## Crystals of space group R-3m: band gaps

This brief covers 8 crystals of space group R-3m. Their band gaps, as listed in the table, were calculated with AM05 in Quantum ESPRESSO. Prior to these calculations, all structures were relaxed using r2SCAN. The mean atomic mass requires no calculation beyond the formula and is given for reference.

```
crystal	mean atomic mass (u)	band gap (eV)
AgSn2As2	99	0.0
CuAuO2	73	0.0
Bi	209	0.0
CoPtSi4	61	0.0
HfGeO4	53	1.6
CsICl2	83	2.2
LaCuO2	59	2.5
MgCN2	16	3.7
```

Crystals with a larger band gap tend to have a lower mean atomic mass. The tendency does not hold for CsICl2 and CoPtSi4. Although CsICl2 has a larger band gap (2.2 eV, against 0.0 eV for CoPtSi4), its mean atomic mass of 83 u is higher than the 61 u of CoPtSi4.

It is known that AM05 generally underestimates band gaps relative to measurement.